# Overview of electron affinity and mean nearest-neighbour distance in films that contain phosphorus

The following 6 films that contain phosphorus were calculated with PBE+D3(BJ) in CP2K. The table gives their electron affinity and mean nearest-neighbour distance.

```
crystal          crystal structure                     film  electron affinity (eV)  mean nearest-neighbour distance (Å)
Al2GaAs2P(010)                Imm2                   18.0 Å                    4.25                               2.3915
GaP(110)                         –   10 Å, P at the surface                    4.29                               2.3432
CaCd2P2(11-20)               P-3m1                    4.3 Å                    3.55                               2.6624
Ga5As2P3(110)                    –  10 Å, As at the surface                    3.99                               2.3556
Ga5P3N2(110)                     –   10 Å, N at the surface                    4.83                               2.1444
SrCd2SbP(11-20)                  –    9 Å, P at the surface                    3.16                               2.7862
```

- At 2.7862 Å, the mean nearest-neighbour distance of SrCd2SbP(11-20) is the largest in the set. The mean nearest-neighbour distance of Ga5P3N2(110), 2.1444 Å, is the smallest.
- In general, a larger mean nearest-neighbour distance goes with a smaller electron affinity in this table.
- One exception is Al2GaAs2P(010) compared with Ga5As2P3(110). Its mean nearest-neighbour distance of 2.3915 Å exceeds the 2.3556 Å of Ga5As2P3(110), while its electron affinity of 4.25 eV is larger than the 3.99 eV of Ga5As2P3(110).